Calculations with PBEsol in VASP supplied the maximum gap near the Fermi level and maximum atomic spin moment shown for the 14 point defects in crystals that contain oxygen in this table.

```
crystal    crystal structure                                             defect  max. gap near the Fermi level (eV)  max. spin moment of an atom (μB)
ScAlO3                   R32                                             25% Mg                                 4.4                               0.1
B2O3                  P3_121                   B interstitial, cell of 46 atoms                                 1.8                               0.2
TaAlO4                  C2/m                          P-doped, cell of 36 atoms                                 1.3                               0.3
HfSn3O8                 Pmmm         Sn vacancy (site 3 of 3), cell of 23 atoms                                 1.8                               0.5
VZn2AsO7                  Cm                          N-doped, cell of 33 atoms                                 1.6                               0.5
MgSO4                   Pnma                                            3.12% N                                 4.4                               0.5
NbBO4               I4_1/amd                       Nb vacancy, cell of 35 atoms                                 1.8                               0.5
CsSbP2O8                 P-3                                            12.5% N                                 2.8                               0.6
NaLiNb2O6                 R3  Li-on-Nb antisite (site 1 of 2), cell of 40 atoms                                 2.1                               0.6
SiO2                      P1                   F interstitial, cell of 25 atoms                                 4.9                               0.7
LuYTa2O8                  C2                          W-doped, cell of 24 atoms                                 3.0                               0.7
MgZnSi2O6                 R3                                            12.5% V                                 2.3                               0.9
Ca2Mn3O8                C2/m                         Cr-doped, cell of 26 atoms                                 0.3                               2.8
HfSnO4               P-42_1m                         Er-doped, cell of 24 atoms                                 2.1                               3.1
```

At 4.9 eV, the maximum gap near the Fermi level of the F interstitial in SiO2 is the largest listed, whereas that of Cr-doped Ca2Mn3O8, at 0.3 eV, is the smallest. No consistent pattern links the maximum gap near the Fermi level to the maximum atomic spin moment among these crystals.